Films with (10-10) faces: electron affinity and band gap

I calculated the electron affinity and band gap of 8 films with (10-10) faces with PBE0@PBE in GPAW, and the table below lists the results. I used structures relaxed with r2SCAN as input for these calculations.

| crystal | crystal structure | film | electron affinity (eV) | band gap (eV) |
|---|---|---|---|---|
| ZrSiC2(10-10) | P6_3mc | 8.5 Å | 2.39 | 1.36 |
| SiC(10-10) | P6_3mc | 5.3 Å, H-capped | 1.20 | 4.90 |
| AlN(10-10) | P6_3/mmc | 8.6 Å | 2.18 | 3.77 |
| CsCaBr3(10-10) | P6_3/mmc | 6.7 Å | 0.73 | 6.63 |
| CdTe(10-10) | wurtzite | 15.9 Å | 3.63 | 2.46 |
| Mg4PBr5(10-10) | P-62m | 6.8 Å | 2.58 | 4.17 |
| Mg3Zn2CdTe6(10-10) | P31m | 20.1 Å | 3.19 | 3.15 |
| CsCdBr3(10-10) | P6_3/mmc | 6.6 Å | 1.83 | 5.11 |

On the whole, the band gap is smaller where the electron affinity is larger. Mg3Zn2CdTe6(10-10) does not fit this: its electron affinity is larger than that of ZrSiC2(10-10) (3.19 eV against 2.39 eV), yet its band gap is larger (3.15 eV against 1.36 eV).